**Calculated Poisson's ratio, minimum direct gap and minimum optical phonon frequency of crystals that contain sulfur**

Calculations with BEEF-vdW in VASP gave Poisson's ratio, minimum direct gap and minimum optical phonon frequency for 6 crystals that contain sulfur. The results are listed below.

```
crystal       structure  Poisson's ratio  minimum direct gap (eV)  min. optical phonon at Γ (cm⁻¹)
TiZnCu2Se2S2       Fmm2           0.3588                     0.59                               61
Sr2Sb2S3O2         C2/m           0.3030                     1.30                              −80
BaSrCu2S2F2        P4mm           0.2920                     1.68                               43
HfSiS4         I4_1/amd           0.2807                     1.93                              −49
MgSnPbS3           P3m1           0.2778                     0.78                               43
Mg2Al2Te2S3       P-3m1           0.2511                     2.85                               28
```

TiZnCu2Se2S2 has the highest Poisson's ratio in the table, 0.3588. The lowest Poisson's ratio belongs to Mg2Al2Te2S3, with 0.2511. Sorted by Poisson's ratio, the crystals show a mostly falling minimum direct gap. A crystal with a higher Poisson's ratio usually has a smaller minimum direct gap. BaSrCu2S2F2 and MgSnPbS3 break the trend. The Poisson's ratio is higher for BaSrCu2S2F2 (0.2920) than for MgSnPbS3 (0.2778). The minimum direct gap is larger for BaSrCu2S2F2 (1.68 eV) than for MgSnPbS3 (0.78 eV). For HfSiS4 and MgSnPbS3, the Poisson's ratio is close: 0.2807 and 0.2778. The minimum direct gap, however, is 1.93 eV for HfSiS4 and 0.78 eV for MgSnPbS3.

Phonon frequencies follow. By convention, imaginary frequencies appear with a negative sign. A structure with an imaginary frequency is not stable in this form.